### Shear modulus, transverse speed of sound, longitudinal speed of sound and bulk modulus for crystals of three elements

Using PET-OMat-S+D3(BJ) as implemented in UPET, the shear modulus, transverse speed of sound, longitudinal speed of sound and bulk modulus were calculated for 17 crystals of three elements. The results are shown below.

<table>
<tr><th>crystal</th><th>structure</th><th>shear modulus (GPa)</th><th>transverse speed of sound (km/s)</th><th>longitudinal speed of sound (km/s)</th><th>bulk modulus (GPa)</th></tr>
<tr><td>Cd4Te3Se</td><td>P-43m</td><td>11.97</td><td>1.448</td><td>3.2</td><td>43</td></tr>
<tr><td>CdHg5S6</td><td>P31m</td><td>15.30</td><td>1.478</td><td>3.3</td><td>56</td></tr>
<tr><td>Bi5As3Te6</td><td>Pm</td><td>18.47</td><td>1.528</td><td>2.9</td><td>42</td></tr>
<tr><td>Cd2HgS3</td><td>P3m1</td><td>16.23</td><td>1.691</td><td>3.7</td><td>58</td></tr>
<tr><td>In3SbAs2</td><td>Cm</td><td>21.97</td><td>1.988</td><td>3.8</td><td>49</td></tr>
<tr><td>Ga5InSb6</td><td>P3m1</td><td>24.90</td><td>2.121</td><td>3.8</td><td>48</td></tr>
<tr><td>GaIn5As6</td><td>Cm</td><td>26.24</td><td>2.188</td><td>4.1</td><td>56</td></tr>
<tr><td>TaGaC2</td><td>P6_3mc</td><td>52.17</td><td>2.484</td><td>5.2</td><td>159</td></tr>
<tr><td>Si3Ge4Pb</td><td>Amm2</td><td>33.45</td><td>2.558</td><td>4.5</td><td>57</td></tr>
<tr><td>Si3Ge6Sn5</td><td>R3m</td><td>32.86</td><td>2.569</td><td>4.4</td><td>51</td></tr>
<tr><td>SrMgSe2</td><td>R-3m</td><td>30.65</td><td>2.599</td><td>4.6</td><td>54</td></tr>
<tr><td>Li3NbO4</td><td>Pnma</td><td>25.52</td><td>2.816</td><td>5.3</td><td>57</td></tr>
<tr><td>Al3SbAs2</td><td>C222</td><td>34.86</td><td>2.975</td><td>5.4</td><td>66</td></tr>
<tr><td>Ga2AsP</td><td>Pmn2_1</td><td>44.35</td><td>3.059</td><td>5.3</td><td>74</td></tr>
<tr><td>Hf2GeN4</td><td>Imma</td><td>95.60</td><td>3.188</td><td>5.8</td><td>189</td></tr>
<tr><td>Al5InP6</td><td>C222</td><td>44.00</td><td>3.917</td><td>7.0</td><td>83</td></tr>
<tr><td>Y2Sc3N5</td><td>R-3m</td><td>138.96</td><td>5.221</td><td>8.5</td><td>182</td></tr>
</table>

As a rule, the longitudinal speed of sound and the shear modulus rise together here, although the rule need not hold for every pair. Check Li3NbO4 and Si3Ge4Pb for yourself. Li3NbO4 has the higher longitudinal speed of sound (5.3 km/s, against 4.5 km/s for Si3Ge4Pb), yet its shear modulus (25.52 GPa) is lower than that of Si3Ge4Pb (33.45 GPa).